This table gives electron affinity, ionisation energy and band gap for 6 films that contain oxygen. The values are not measured. They were calculated with r2SCAN+D4, using VASP 6.6.1. Before these calculations, the structures had been relaxed with PBE, which is a different method.

```
crystal         crystal structure    film  electron affinity (eV)  ionisation energy (eV)  band gap (eV)
Mg3ZnO4(11-20)               P3m1   8.2 Å                   2.904                   5.676            2.8
MgO(110)              zinc blende   8.2 Å                   2.376                   5.709            3.3
CdO(110)              zinc blende  10.9 Å                   5.226                   5.915            0.7
Al2O3(0001)                  R-3c   8.7 Å                   1.364                   6.879            5.5
Li2SO4(100)                P2_1/c   8.1 Å                   0.969                   7.570            6.6
SiO2(001)                P4_12_12   7.1 Å                   4.341                   8.451            4.1
```

The largest electron affinity in the table belongs to CdO(110) (5.226 eV), and the smallest to Li2SO4(100) (0.969 eV). As a rule of thumb for this table, the larger the band gap, the smaller the electron affinity. Not every pair of crystals follows it. SiO2(001) and Mg3ZnO4(11-20) do not follow this tendency. SiO2(001) has the larger band gap (4.1 eV against 2.8 eV), but its electron affinity is larger (4.341 eV against 2.904 eV).